Calculated defect formation energy, maximum shift of a host atom and outward shift of the neighbours for point defects in crystals that contain oxygen

Values of defect formation energy, maximum shift of a host atom and outward shift of the neighbours were calculated for 8 point defects in crystals that contain oxygen using MACE-MPA-0 in MACE and are tabulated here.

```
crystal    crystal structure                                               defect  defect formation energy (eV)  max. shift of a host atom (Å)  mean outward shift of neighbours (Å)
MgZn3O4                 Pmm2                  Zn-on-Mg antisite, cell of 32 atoms                         2.383                            0.0                                  0.02
BaTiO3                  Amm2                         Ba vacancy, cell of 29 atoms                         8.356                            0.1                                  0.06
Ta3NbO10                  Pm           O vacancy (site 3 of 10), cell of 27 atoms                         5.416                            0.2                                  0.15
Hf2GeSnO8               Pmmm           Hf vacancy (site 2 of 3), cell of 23 atoms                        16.321                            0.2                                  0.13
HfGeSn2O8               Immm  O vacancy (next to 1 Ge and 2 Sn), cell of 23 atoms                         3.890                            0.2                                  0.05
Na2SeO3                 P321           Na vacancy (site 2 of 3), cell of 35 atoms                         2.628                            0.2                                  0.21
Si2CO6                    C2            O vacancy (site 3 of 3), cell of 35 atoms                         6.021                            0.4                                 -0.24
AlInO3                   R32                         In vacancy, cell of 39 atoms                         6.346                            0.4                                  0.11
```

No consistent trend links the outward shift of the neighbours to the defect formation energy across these crystals. The largest and smallest values of outward shift of the neighbours are found for the Na vacancy in Na2SeO3 (0.21 Å) and the O vacancy in Si2CO6 (-0.24 Å) respectively.

The energies refer to neutral defects and to exchange of atoms with the pure elements.